## Comparing lattice parameter a, density and minimum direct gap across crystals of space group R-3m

We calculated lattice parameter a, density and minimum direct gap for 7 crystals of space group R-3m. The method was revPBE+D3(BJ) and the program was GPAW. The results are collected in the table below.

| crystal | a (Å) | density (g/cm³) | minimum direct gap (eV) |
|---|---|---|---|
| K4CdP2 | 5.614 | 2.249 | 1.194 |
| Cs2IF | 4.762 | 4.133 | 3.836 |
| Cs2BrF | 4.681 | 3.976 | 4.597 |
| Cs2ClF | 4.621 | 3.709 | 5.229 |
| CsLuS2 | 3.963 | 5.685 | 2.826 |
| RbLuS2 | 3.932 | 5.290 | 3.120 |
| KLuS2 | 3.904 | 4.820 | 3.148 |

Compare the columns for density and lattice parameter a. Where the density is higher, the lattice parameter a is mostly smaller. Not every pair fits. Compare Cs2IF (density 4.133 g/cm³, lattice parameter a 4.762 Å) with Cs2ClF (density 3.709 g/cm³, lattice parameter a 4.621 Å). The density is higher for Cs2IF, and yet the lattice parameter a is larger.

The same kind of exception appears for CsLuS2 and KLuS2. Although CsLuS2 has the higher density of the two (5.685 g/cm³ against 4.820 g/cm³), its lattice parameter a of 3.963 Å is larger than that of KLuS2, which is 3.904 Å. K4CdP2 has the largest lattice parameter a in the table, 5.614 Å. At the other end, KLuS2 has the smallest lattice parameter a, 3.904 Å. It helps to look at a subset. Among the crystals, 3 contain sulfur. Their mean lattice parameter a is 3.933 Å, against 4.920 Å for the remaining ones. In Cs2ClF 4.621 Å, Cs2BrF 4.681 Å, Cs2IF 4.762 Å, a single element is swapped for the next member of its group. With each swap the lattice parameter a goes up.